## Table of density and mean nearest-neighbour distance for crystals of space group Pm

For this table I ran VASP with PBE on 14 crystals of space group Pm and took their density and mean nearest-neighbour distance from the output. The column with the mean atomic mass is taken from the formula, not from the calculations.

\begin{tabular}{lrrr}
\hline
crystal & density (g/cm³) & mean atomic mass (u) & mean nearest-neighbour distance (Å) \\
\hline
MnCoNi2B4 & 7.12 & 34 & 1.962 \\
Sc3Al3In2N8 & 4.36 & 35 & 1.990 \\
Mg3Zn4CdO8 & 4.65 & 36 & 2.003 \\
WSi2GeO8 & 6.58 & 37 & 1.833 \\
Ga5InN6 & 6.09 & 46 & 1.978 \\
Ni3PdGe4 & 8.22 & 72 & 2.396 \\
AlGa6InAs8 & 4.93 & 72 & 2.492 \\
HfCo2PtSi4 & 9.01 & 75 & 2.374 \\
Ga3InSb2P2 & 4.93 & 79 & 2.507 \\
Ta2VMoP4 & 8.62 & 79 & 2.450 \\
TiPdPt2Si4 & 8.84 & 82 & 2.472 \\
Pd4SiGe3 & 8.60 & 84 & 2.502 \\
In8Sb3P5 & 4.98 & 90 & 2.634 \\
SiGe3Pb4 & 6.90 & 134 & 2.637 \\
\hline
\end{tabular}

I see a general trend: a larger mean nearest-neighbour distance usually comes with a higher mean atomic mass. Compare Sc3Al3In2N8 with WSi2GeO8. The mean nearest-neighbour distance of Sc3Al3In2N8 is 1.990 Å, that of WSi2GeO8 1.833 Å, but the mean atomic mass of Sc3Al3In2N8, 35 u, is lower than that of WSi2GeO8, 37 u. The same happens with Mg3Zn4CdO8 and Ga5InN6. The mean nearest-neighbour distance is 2.003 Å for Mg3Zn4CdO8 and 1.978 Å for Ga5InN6, so the mean nearest-neighbour distance of Mg3Zn4CdO8 is larger, and still the mean atomic mass of Mg3Zn4CdO8 (36 u) is lower than that of Ga5InN6 (46 u). SiGe3Pb4 comes out on top in mean nearest-neighbour distance at 2.637 Å, while WSi2GeO8 sits at the bottom with 1.833 Å. Although In8Sb3P5 and SiGe3Pb4 are about level in mean nearest-neighbour distance, at 2.634 Å and 2.637 Å, they are well apart in mean atomic mass, at 90 u and 134 u. I would expect the measured densities to be a bit higher, since PBE usually gives slightly larger volumes.